Calculated values of outward shift of the neighbours, defect formation energy and maximum shift of a host atom are tabulated for 12 point defects in crystals that contain aluminium. The method is r2SCAN and the unnamed program.

| crystal | crystal structure | defect | mean outward shift of neighbours (Å) | defect formation energy (eV) | max. shift of a host atom (Å) |
|---|---|---|---|---|---|
| Al2AsP | R3m | P-on-As antisite, cell of 64 atoms | −0.06 | −0.25 | 0.06 |
| AlGaCu2S4 | I-4 | Al-on-Ga antisite, cell of 32 atoms | −0.02 | −1.05 | 0.03 |
| Al2Ga3Sb4As | Imm2 | Ga-on-Al antisite (next to 2 As and 2 Sb), cell of 50 atoms | 0.00 | 0.21 | 0.01 |
| Sc8Al2GaInN12 | P-1 | Sc vacancy (site 1 of 4), cell of 23 atoms | 0.11 | 9.70 | 0.15 |
| ZrAl3 | I4/mmm | Al vacancy (site 1 of 3), cell of 39 atoms | −0.02 | 2.07 | 0.06 |
| Hf2AlPt2Sb | I-42d | Hf vacancy, cell of 23 atoms | −0.01 | 4.49 | 0.13 |
| TiNbAl2Ru4 | R-3m | Ru-on-Ti antisite, cell of 32 atoms | −0.02 | 2.70 | 0.02 |
| AlGa2In3Te4S4 | Pm | Te vacancy (next to 2 Al, 1 Ga and 1 In), cell of 27 atoms | 0.25 | 0.67 | 1.30 |
| Al2SbAs | R3m | As-on-Sb antisite, cell of 28 atoms | −0.14 | −0.82 | 0.15 |
| GaAlP2 | I-42d | Ga-on-Al antisite, cell of 32 atoms | 0.00 | 0.44 | 0.00 |
| Al4Ga4As3P5 | Cm | As-on-P antisite (site 1 of 5), cell of 32 atoms | 0.05 | 0.17 | 0.07 |
| CrAl | P4/nmm | Al vacancy, cell of 31 atoms | −0.03 | 2.60 | 0.12 |

The maximum shift of a host atom does not follow the defect formation energy in any evident way in these data. The Te vacancy in AlGa2In3Te4S4 has the largest maximum shift of a host atom in the table (1.30 Å) and the Ga-on-Al antisite in GaAlP2 the smallest (0.00 Å).

Defect energies here are for neutral defects, with atoms exchanged with the pure elements.